# The Young's modulus, band gap, bulk modulus and volume per atom of crystals that contain sulfur

Using GPAW 26.7.0 with LDA, the Young's modulus, band gap, bulk modulus and volume per atom were computed for 10 crystals that contain sulfur. The table below summarises the results. With LDA, calculated volumes generally fall short of measured ones by a small amount, so the densities come out somewhat high.

| crystal | Young's modulus (GPa) | band gap (eV) | bulk modulus (GPa) | volume per atom (Å³) |
|---|---|---|---|---|
| AlGaS3 (R3c) | 124.8 | 1.6 | 107.02 | 17.208 |
| WMoS4 (P-6m2) | 113.9 | 0.7 | 62.93 | 16.988 |
| Mg3PbS4 (Pm-3m) | 113.1 | 0.0 | 74.94 | 19.403 |
| Sn2SeS (P4/mmm) | 82.6 | 0.0 | 62.25 | 24.263 |
| PbS (NiAs type) | 71.4 | 0.0 | 62.02 | 25.155 |
| MgZnSeS (P3m1) | 61.0 | 1.6 | 64.89 | 21.623 |
| Al2Si2TeS (P2/m) | 49.7 | 0.8 | 37.74 | 23.492 |
| CdHgSeS (R3m) | 43.8 | 0.0 | 62.24 | 25.811 |
| Se3S (Im-3m) | 37.6 | 0.0 | 90.39 | 19.940 |
| Hg4Te3S (P-43m) | 37.0 | 0.0 | 51.32 | 30.930 |

The table showed a tendency for the Young's modulus to be lower in crystals where the volume per atom was larger. Compared with Se3S, PbS had a larger volume per atom, 25.155 Å³ against 19.940 Å³, and yet a higher Young's modulus, 71.4 GPa against 37.6 GPa, contrary to the tendency. The tendency was likewise broken by Sn2SeS relative to MgZnSeS. With 24.263 Å³, the volume per atom of Sn2SeS was larger than the 21.623 Å³ of MgZnSeS, whereas the Young's modulus of Sn2SeS was higher, at 82.6 GPa compared with 61.0 GPa.